The table holds calculated volumes per atom. It covers 16 crystals of two elements. The method is HSE06+D3, and the program is VASP. Mean atomic masses were not calculated by the method. They are taken from the formula.

```
crystal  structure  volume per atom (Å³)  mean atomic mass (u)
ZrS2     CdI2 type                 23.19                    52
SiTe2         Ibam                 36.49                    94
In2Se3       P-3m1                 26.13                    93
PbF4          C2/c                 12.85                    57
MgCl2         R-3m                 22.87                    32
Ga2Te5        C2/m                 32.52                   111
InTe           R3m                 36.39                   121
HgCl2         Pnma                 29.32                    90
HgCl2     fluorite                 23.57                    90
As2Se3        Pnma                 24.66                    77
InSe          R-3m                 30.31                    97
SiTe2       P2_1/c                 34.68                    94
ZrSe2         R-3m                 26.71                    83
SiI3           R-3                 45.72                   102
BiSe2         C2/m                 27.90                   122
Te2C          Pa-3                 39.70                    89
```

Where the mean atomic mass is higher, the volume per atom is usually larger too. BiSe2 and Te2C run against this tendency. The mean atomic mass of BiSe2 is higher, at 122 u against 89 u. Yet its volume per atom is smaller, at 27.90 Å³ against 39.70 Å³. Compare HgCl2 (fluorite) with Te2C. Their mean atomic masses nearly match, at 90 u and 89 u. Their volumes per atom do not, at 23.57 Å³ and 39.70 Å³.